### Density, Young's modulus and elastic constant C12 for crystals that contain gallium

For 8 crystals that contain gallium we ran SevenNet-0 calculations in SevenNet 0.13.0. The table shows the resulting density, Young's modulus and elastic constant C12.

| crystal | structure | density (g/cm³) | Young's modulus (GPa) | C12 (GPa) |
|---|---|---|---|---|
| GaBiO4 | P3_121 | 5.90 | 15 | 15.9 |
| GaIn3Sb4 | P-43m | 5.36 | 34 | 30.0 |
| Ga4Sb3P | P-43m | 5.11 | 43 | 37.0 |
| GaB3Sb2As2 | P3m1 | 5.70 | 93 | 74.4 |
| Ga2FePt | P4/mmm | 11.76 | 86 | 93.3 |
| Ga3CoCu | P3m1 | 7.61 | 73 | 93.7 |
| YGa2InN4 | P-42m | 5.73 | 125 | 101.9 |
| Ga5Co2Ru3 | R-3m | 9.62 | 155 | 146.5 |

Ga5Co2Ru3 comes out on top in Young's modulus, at 155 GPa, while GaBiO4 sits at the bottom with 15 GPa. On the whole, a higher elastic constant C12 goes with a higher Young's modulus in this table. Expect some exceptions. Compare Ga3CoCu with GaB3Sb2As2: Ga3CoCu has a higher elastic constant C12 (93.7 GPa versus 74.4 GPa), and still its Young's modulus of 73 GPa is lower than the 93 GPa of GaB3Sb2As2.